For 19 crystals of the Cu3Au type, the table gives the longitudinal speed of sound and shear modulus as calculated with EAM using LAMMPS 22 Jul 2025.

```
crystal  longitudinal speed of sound (km/s)  shear modulus (GPa)
Ag3Pb                                   3.0                17.36
Cu3Au                                   3.4                24.35
AlAu3                                   3.4                26.21
MgAu3                                   3.4                27.50
FeAu3                                   3.7                46.67
Ag3Pd                                   3.8                36.65
AlAg3                                   4.0                30.54
Ni3Au                                   4.1                49.66
NiAg3                                   4.2                40.81
Co3Au                                   4.5                53.16
Ni3Pt                                   4.8                70.12
Ti3Ag                                   4.9                30.96
Co3Ag                                   5.0                52.99
TaCo3                                   5.3                81.35
Co3Cu                                   5.3                61.88
Al3Ag                                   5.3                27.49
Fe3Ni                                   6.0                83.72
Al3Cu                                   6.4                39.93
AlCo3                                   7.0               165.46
```

Where the longitudinal speed of sound is higher, the shear modulus is usually higher as well. One exception is Al3Ag. It has a higher longitudinal speed of sound than FeAu3, 5.3 km/s against 3.7 km/s, but a lower shear modulus, 27.49 GPa against 46.67 GPa.

Likewise, Al3Cu does not follow the tendency relative to Ni3Pt. Its longitudinal speed of sound is higher (6.4 km/s against 4.8 km/s), and its shear modulus is nevertheless lower (39.93 GPa against 70.12 GPa). The series Co3Cu 61.88 GPa, Co3Ag 52.99 GPa, Co3Au 53.16 GPa changes a single element down its group, and the shear modulus changes direction along the way. At 165.46 GPa, the shear modulus of AlCo3 is the highest in the table. That of Ag3Pb, at 17.36 GPa, is the lowest.